Computed Fermi velocity, density of states near the Fermi level and volume per atom for crystals that contain carbon

We calculated the Fermi velocity, density of states near the Fermi level and volume per atom of 9 crystals that contain carbon with rev-vdW-DF2, using VASP, and list them in the following table.

\begin{tabular}{lrrrr}
\hline
crystal & structure & mean Fermi velocity (×10⁵ m/s) & DOS within 0.2 eV of the Fermi level (states/eV per atom) & volume per atom (Å³) \\
\hline
TiBeTeC & R3m & 3.202 & 0.692 & 15.439 \\
GePbCS & P3m1 & 5.316 & 0.498 & 18.997 \\
NbGeSnC & R3m & 6.317 & 0.471 & 19.517 \\
SnC & rock salt & 6.879 & 0.436 & 13.710 \\
Nb2GaC & R3m & 4.680 & 0.400 & 14.502 \\
TiNbCN & R3m & 6.116 & 0.353 & 10.481 \\
TiWCN & R3m & 5.969 & 0.351 & 10.055 \\
GePbTeC & R3m & 12.209 & 0.245 & 21.666 \\
GePbTeC & P3m1 & 12.139 & 0.241 & 21.696 \\
\hline
\end{tabular}

The density of states near the Fermi level is usually lower where the Fermi velocity is higher. The trend does not hold for SnC and TiWCN, among others: SnC has the higher Fermi velocity of the two (6.879 ×10⁵ m/s against 5.969 ×10⁵ m/s) but a higher density of states near the Fermi level (0.436 states/eV per atom against 0.351 states/eV per atom). The mean density of states near the Fermi level is 0.328 states/eV per atom among the 3 crystals that contain lead and 0.451 states/eV per atom among the rest.